**Band gap, bulk modulus and volume per atom in crystals of three elements, calculated values**

The table holds 15 crystals of three elements. It lists their band gap, bulk modulus and volume per atom. VASP was used to compute these with SCAN.

| crystal | band gap (eV) | bulk modulus (GPa) | volume per atom (Å³) |
|---|---|---|---|
| CsHgCl3 (cubic perovskite) | 0.000 | 35.19 | 29.96 |
| La3PbC (Pm-3m) | 0.000 | 64.04 | 28.44 |
| Pb2SeS (P4/mmm) | 0.469 | 57.17 | 27.69 |
| Al4Sb3As (I-42m) | 1.296 | 60.54 | 27.60 |
| Al2SbAs (P-4m2) | 0.970 | 64.64 | 25.96 |
| Al4SbAs3 (P-43m) | 1.007 | 70.72 | 24.36 |
| CsCuCl3 (cubic perovskite) | 0.000 | 42.83 | 23.77 |
| Y3PbC (Pm-3m) | 0.000 | 83.19 | 23.53 |
| Al4As3P (P-43m) | 1.649 | 78.40 | 22.19 |
| SrZrO3 (cubic perovskite) | 3.881 | 168.43 | 14.24 |
| ZrSnO3 (cubic perovskite) | 2.082 | 172.09 | 14.21 |
| BaTaO3 (cubic perovskite) | 0.000 | 195.76 | 13.72 |
| GaB3P4 (P-43m) | 0.715 | 126.97 | 13.56 |
| YAlN2 (P4/mmm) | 0.845 | 183.71 | 12.05 |
| TiSiO4 (Cmmm) | 1.447 | 268.29 | 9.08 |

The bulk modulus mostly falls as the volume per atom grows. A few crystals may break this pattern. La3PbC and CsCuCl3 go against this tendency. La3PbC has the larger volume per atom, 28.44 Å³ against 23.77 Å³. Yet its bulk modulus is higher, 64.04 GPa against 42.83 GPa. The bulk modulus ranges from 35.19 GPa to 268.29 GPa. The low end is CsHgCl3. The high end is TiSiO4.